Below are the distance to the site's neighbours and substitution energy for 8 point defects in crystals that contain nitrogen. I computed every value with SevenNet-0+D3(BJ) in SevenNet.

| crystal | crystal structure | defect | mean distance to neighbours (Å) | substitution energy (eV) |
|---|---|---|---|---|
| Si2GeN4 | Pm | O-doped, cell of 28 atoms | 1.8490 | -1.32 |
| BN | – | Se-doped, sheet, cell of 32 atoms | 2.0387 | 3.92 |
| ScIn3N4 | Pm-3m | Hg-doped, cell of 32 atoms | 2.4835 | 5.74 |
| Sc2GaN3 | P-3m1 | Si-doped, cell of 24 atoms | 2.0231 | -0.65 |
| GaN | wurtzite | C-doped, cell of 36 atoms | 1.9507 | 3.01 |
| Si3Ge3N8 | Pm | C-doped, cell of 28 atoms | 1.7619 | 3.31 |
| AlGaIn2N4 | I-4 | Si-doped, cell of 32 atoms | 1.8187 | -2.30 |
| AlN | zinc blende | Se-doped, cell of 54 atoms | 2.2661 | 4.03 |

Hg-doped ScIn3N4 has the highest substitution energy in the table (5.74 eV), and Si-doped AlGaIn2N4 has the lowest substitution energy (-2.30 eV). As a rough rule, a larger distance to the site's neighbours comes with a higher substitution energy in these crystals. One exception is O-doped Si2GeN4: its distance to the site's neighbours is larger than that of C-doped Si3Ge3N8 (1.8490 Å against 1.7619 Å), yet its substitution energy is lower (-1.32 eV against 3.31 eV). The distance to the site's neighbours hardly separates Se-doped BN from Si-doped Sc2GaN3 (2.0387 Å against 2.0231 Å), while the substitution energy does: 3.92 eV against -0.65 eV. I split the table: the 3 crystals that contain gallium average 0.02 eV in substitution energy, the remaining ones 3.14 eV. For the record: neutral defects only, and energies relative to the pure elements for any atoms exchanged.